### The change in volume per atom and distance to the site's neighbours of point defects in crystals that contain carbon, calculated

This table holds change in volume per atom and distance to the site's neighbours of 11 point defects in crystals that contain carbon, all worked out by calculation in SevenNet with SevenNet-0.

```
crystal     crystal structure                                                               defect  change in volume (%)  mean distance to neighbours (Å)
Si2GeSnC2                P3m1                                                                25% N                  7.49                            1.748
Si7C5                    P3m1                                                                20% H                  7.25                            1.101
LiMoC2                   R-3m                                           Bi-doped, cell of 28 atoms                  6.02                            2.339
Si7C                     Amm2                                           Mg-doped, cell of 32 atoms                  1.56                            2.503
NbWCN                    Pmm2  Zr-doped, −4.5% biaxial strain in the (010) plane, cell of 32 atoms                  0.98                            2.226
SiC                  wurtzite                                            H-doped, cell of 48 atoms                  0.44                            2.112
HfTa2Nb2C5                R3m                                            N-doped, cell of 30 atoms                 -0.16                            2.300
Zr2CN                    R-3m                                           Hf-doped, cell of 28 atoms                 -0.30                            2.307
Hf3TiC4                  R-3m                                            N-doped, cell of 32 atoms                 -0.37                            2.276
CrW2MoC4                 Pmm2                                                             12.5% Re                 -0.43                            2.146
Si4GeC3                 P-43m                                                              16.7% N                 -0.64                            1.909
```

At the top of the range in distance to the site's neighbours stands Mg-doped Si7C, with 2.503 Å. At the bottom stands Si7C5 with 20% H, with 1.101 Å. There is no clear relation between the distance to the site's neighbours and the change in volume per atom in this table. Taking the 5 crystals that contain silicon, the distance to the site's neighbours averages 1.875 Å, against 2.266 Å for the remainder.